Lattice parameter a, Fermi velocity and density of states near the Fermi level of crystals of the Cu3Au type from calculation

Covered here: 14 crystals of the Cu3Au type, each with its lattice parameter a, Fermi velocity and density of states near the Fermi level as calculated by vdW-DF-C09 in SIESTA.

| crystal | a (Å) | mean Fermi velocity (×10⁵ m/s) | DOS within 0.2 eV of the Fermi level (states/eV per atom) |
|---|---|---|---|
| InAg3 | 4.14 | 12.54 | 0.29 |
| ScAl3 | 4.10 | 7.36 | 0.32 |
| ScGa3 | 4.08 | 6.07 | 0.45 |
| TaRu3 | 3.86 | 4.94 | 1.09 |
| VRh3 | 3.77 | 4.85 | 0.59 |
| VIr3 | 3.80 | 4.79 | 0.54 |
| VRu3 | 3.77 | 4.48 | 1.16 |
| ScIr3 | 3.90 | 4.25 | 0.99 |
| InPt3 | 4.01 | 3.91 | 0.76 |
| VZn3 | 3.75 | 3.83 | 0.46 |
| Nb3Si | 4.04 | 3.35 | 1.02 |
| VAu3 | 4.07 | 3.08 | 0.86 |
| NiPt3 | 3.83 | 2.95 | 1.60 |
| Sc3In | 4.46 | 1.81 | 1.76 |

In this set, knowing the lattice parameter a of a crystal says little about its density of states near the Fermi level. Averaged over the 3 crystals that contain indium, the lattice parameter a is 4.20 Å. For the rest, it is 3.91 Å. At 4.46 Å, the lattice parameter a of Sc3In is the largest listed. VZn3 sits at the other end with 3.75 Å. Close in lattice parameter a, at 3.77 Å and 3.75 Å, the crystals VRu3 and VZn3 still differ markedly in density of states near the Fermi level, with 1.16 states/eV per atom and 0.46 states/eV per atom.